I used CP2K with LDA to calculate the estimated Vickers hardness, transverse speed of sound and band gap of the 9 crystals of space group Imm2 that contain phosphorus in this table.

```
crystal	estimated Vickers hardness (GPa)	transverse speed of sound (km/s)	band gap (eV)
In3Sb2P	3.9	2.13	0.000
In3As2P	4.5	2.34	0.000
In4BAsP4	4.6	2.48	0.000
In3AsP2	4.8	2.49	0.165
AlIn4AsP4	5.3	2.73	0.666
Al3Sb2P	5.6	3.08	0.819
Al3As2P	6.8	3.65	1.415
Al3P2N	9.4	4.81	0.237
Al3PN2	12.9	5.29	0.000
```

The transverse speed of sound ranges from 2.13 km/s for In3Sb2P to 5.29 km/s for Al3PN2. Every crystal holds the same place whether I sort by estimated Vickers hardness or by transverse speed of sound. I split the table: the 5 crystals that contain indium average 2.43 km/s in transverse speed of sound, the remaining ones 4.21 km/s.